## Maximum shift of a host atom, outward shift of the neighbours and gap between filled and empty levels for point defects in crystals that contain sulfur

14 point defects in crystals that contain sulfur, each with its maximum shift of a host atom, outward shift of the neighbours and gap between filled and empty levels. The numbers come from my r2SCAN calculations in VASP.

| crystal | crystal structure | defect | max. shift of a host atom (Å) | mean outward shift of neighbours (Å) | gap between filled and empty levels (eV) |
|---|---|---|---|---|---|
| Ni3Pb2S2 | R-3m | Pb vacancy (6-fold site), cell of 27 atoms | 0.1 | 0.08 | 0.000 |
| HfSeS | – | Se vacancy, sheet, cell of 35 atoms | 0.4 | 0.39 | 0.000 |
| SnBiSbS4 | – | Sb vacancy, sheet, cell of 27 atoms | 0.4 | 0.24 | 0.000 |
| Pb5Se2S3 | R-3m | Pb vacancy (site 3 of 3), cell of 29 atoms | 0.2 | 0.15 | 0.000 |
| RuS2 | Pa-3 | Ru vacancy, cell of 23 atoms | 0.1 | 0.06 | 0.000 |
| Cd4TeSeS2 | Pm | Cd-on-Te antisite, cell of 32 atoms | 0.8 | -0.02 | 0.396 |
| Pb2SeS | P4/mmm | Se-on-S antisite, cell of 32 atoms | 0.1 | 0.05 | 0.530 |
| TiSn3SeS7 | Cm | Se-on-Sn antisite (next to 6 S), cell of 24 atoms | 0.1 | -0.04 | 0.742 |
| Sb2S3 | – | Sb-on-S antisite (2-fold site), sheet, cell of 30 atoms | 0.2 | -0.04 | 0.771 |
| ZrSnSe2S2 | P-4 | Sn vacancy (next to 4 S), cell of 23 atoms | 1.2 | -0.87 | 0.994 |
| Al4TeSeS2 | – | S vacancy (site 2 of 2), sheet, cell of 31 atoms | 0.5 | -0.26 | 1.276 |
| Cd2SeS | P3m1 | S vacancy (site 3 of 3), cell of 35 atoms | 0.8 | -0.37 | 1.343 |
| Zn5TeSeS3 | Imm2 | Se-on-S antisite (site 2 of 3), cell of 30 atoms | 0.1 | 0.09 | 1.679 |
| Zn3SeS2 | P3m1 | Se vacancy (site 2 of 2), cell of 35 atoms | 0.5 | -0.41 | 1.987 |

Mean gap between filled and empty levels: 0.895 eV for the 10 crystals that contain selenium, 0.193 eV for the rest. Where the gap between filled and empty levels is larger, the outward shift of the neighbours is mostly smaller. The Se-on-S antisite in Zn5TeSeS3 and the Se-on-Sn antisite in TiSn3SeS7 go against this. The Se-on-S antisite in Zn5TeSeS3 has the larger gap between filled and empty levels (1.679 eV against 0.742 eV), yet its outward shift of the neighbours is larger: 0.09 Å against -0.04 Å.